# Point defects in crystals that contain hafnium: change in volume per atom and distance to the site's neighbours

The table lists change in volume per atom and distance to the site's neighbours for 7 point defects in crystals that contain hafnium, calculated with GFN1-xTB in tblite.

```
crystal,crystal structure,defect,change in volume (%),mean distance to neighbours (Å)
HfTi6N7,I4/mmm,14.3% S,12.91,2.647
HfTi4N4,I4/m,"Bi-doped, cell of 36 atoms",2.41,2.292
HfTi3N4,R-3m,"Bi-doped, cell of 32 atoms",1.80,2.338
HfTi7N8,C2/m,12.5% O,0.67,2.151
HfTi5N6,C2/m,"O-doped, cell of 24 atoms",0.45,2.150
HfTi4N5,I4/m,16.7% Zr,-0.03,2.144
HfSi5C6,Pm,"N-doped, cell of 24 atoms",-0.55,1.986
```

The largest change in volume per atom belongs to HfTi6N7 with 14.3% S, at 12.91 %, and the smallest change in volume per atom to N-doped HfSi5C6, at -0.55 %. Sorting by change in volume per atom roughly sorts by distance to the site's neighbours as well, with larger distances to the site's neighbours mostly among crystals of larger change in volume per atom. The tendency fails for Bi-doped HfTi4N4 compared with Bi-doped HfTi3N4. Its change in volume per atom is larger (2.41 % against 1.80 %), but its distance to the site's neighbours is smaller (2.292 Å against 2.338 Å).